**Maximum atomic spin moment and gap between filled and empty levels of point defects in crystals that contain tellurium**

What follows are the calculated maximum atomic spin moment and gap between filled and empty levels of 11 point defects in crystals that contain tellurium. The method was HSE06, and the program was VASP. These calculations start from structures relaxed with PBE.

\begin{tabular}{lrrrr}
\hline
crystal & crystal structure & defect & max. spin moment of an atom (μB) & gap between filled and empty levels (eV) \\
\hline
Mg2TeSe & P-4m2 & Br-doped, cell of 32 atoms & 0.01 & 0.00 \\
BaTe & rock salt & Te vacancy, cell of 31 atoms & 0.04 & 0.00 \\
ZnCdTe2 & P3m1 & Bi-doped, cell of 36 atoms & 0.04 & 0.00 \\
PtTe2 & – & Bi-doped, sheet, cell of 36 atoms & 0.09 & 0.33 \\
Sb2Te2Se & – & Bi-doped, sheet, cell of 35 atoms & 0.14 & 0.09 \\
Al2CdTe4 & I-4 & Au-doped, cell of 35 atoms & 0.14 & 0.25 \\
GaTe & – & Sb-doped, sheet, cell of 36 atoms & 0.20 & 0.37 \\
Bi2Te3 & – & Bi-on-Te antisite (6-fold site), sheet, cell of 35 atoms & 0.24 & 0.29 \\
CdTe & wurtzite & 5.56\% Bi, −3\% biaxial strain in the (0001) plane & 0.34 & 0.19 \\
CsKTeCl6 & F-43m & Cl vacancy, cell of 35 atoms & 0.41 & 1.69 \\
CrGeTe3 & – & 25\% V, sheet & 3.44 & 1.01 \\
\hline
\end{tabular}

Crystals with a larger maximum atomic spin moment tend to have a larger gap between filled and empty levels as well. CdTe with 5.56% Bi and Bi-doped PtTe2 go against this tendency. CdTe with 5.56% Bi has the larger maximum atomic spin moment, 0.34 μB against 0.09 μB. Yet its gap between filled and empty levels is smaller, 0.19 eV against 0.33 eV. The maximum atomic spin moment spans a range from 0.01 μB for Br-doped Mg2TeSe to 3.44 μB for CrGeTe3 with 25% V.